For 9 films that contain niobium I have computed the surface energy, work function, mean nearest-neighbour distance and density of states near the Fermi level with PBEsol, using VASP 6.6.1. The results are collected in the table below.

```
crystal         crystal structure    film  surface energy (J/m²)  work function (eV)  mean nearest-neighbour distance (Å)  DOS within 0.2 eV of the Fermi level (states/eV per atom)
NbMo(100)                    Cmmm   6.4 Å                   3.48               3.840                                 2.63                                                       1.88
Nb2WMo2(100)                 C2/m  13.0 Å                   2.98               3.764                                 2.66                                                       0.66
TaNbN(11-20)                 P3m1   7.7 Å                   2.97               3.683                                 2.08                                                       0.62
NbRh(110)                  P4/mmm   8.0 Å                   2.79               4.472                                 2.71                                                       1.16
TiNbAlC(11-20)              P-3m1   7.7 Å                   2.79               3.463                                 2.24                                                       0.66
TaNbAsP(100)                 Imm2   5.0 Å                   2.69               4.708                                 2.47                                                       0.72
NbAl2Ru(100)                I-4m2   3.9 Å                   1.90               3.978                                 2.56                                                       0.97
TaNb2C3(001)               I4/mmm  13.4 Å                   1.70               3.635                                 2.17                                                       0.31
ZrHfNbN3(110)                I4mm   8.9 Å                   1.56               2.562                                 2.17                                                       0.35
```

I find that work function and density of states near the Fermi level tend to rise together: where the work function is larger, the density of states near the Fermi level is usually higher as well. A counterexample: TaNbAsP(100) (work function 4.708 eV, density of states near the Fermi level 0.72 states/eV per atom) and NbMo(100) (work function 3.840 eV, density of states near the Fermi level 1.88 states/eV per atom). The work function of TaNbAsP(100) is larger, yet its density of states near the Fermi level is lower.